In this section we turn to 8 magnesium vacancies, whose maximum shift of a host atom, outward shift of the neighbours and defect formation energy were calculated with PBE+D3(BJ) using VASP and are set out in the table below.

| crystal | crystal structure | defect | max. shift of a host atom (Å) | mean outward shift of neighbours (Å) | defect formation energy (eV) |
|---|---|---|---|---|---|
| MgI2 | CdI2 type | Mg vacancy, cell of 26 atoms | 0.04 | 0.0 | 0.62 |
| MgBr2 | CdI2 type | Mg vacancy, −0.5% biaxial strain in the (0001) plane, cell of 26 atoms | 0.05 | 0.0 | 1.22 |
| MgCl2 | R-3m | Mg vacancy, +2% biaxial strain in the (0001) plane, cell of 35 atoms | 0.09 | 0.0 | 1.97 |
| MgPbI4 | P-3m1 | Mg vacancy, cell of 23 atoms | 0.09 | 0.1 | 4.64 |
| MgAl2SiO6 | P-3m1 | Mg vacancy, cell of 39 atoms | 0.12 | 0.1 | 9.26 |
| MgSiO3 | R3c | Mg vacancy, cell of 39 atoms | 0.13 | 0.1 | 8.51 |
| MgSnO2 | P2_1/m | Mg vacancy (4-fold site), cell of 31 atoms | 0.51 | 0.1 | 5.98 |
| MgHgI4 | P2_1/m | Mg vacancy, cell of 23 atoms | 1.68 | -0.3 | 3.96 |

A tendency can be seen between the two properties, in that a higher defect formation energy usually comes with a larger outward shift of the neighbours. The tendency does not hold everywhere. Compared with the Mg vacancy in MgI2, the Mg vacancy in MgHgI4 has the higher defect formation energy (3.96 eV against 0.62 eV) but an outward shift of the neighbours that is smaller, -0.3 Å against 0.0 Å.

The defects considered here are neutral, and their energies refer to atoms exchanged with the pure elements.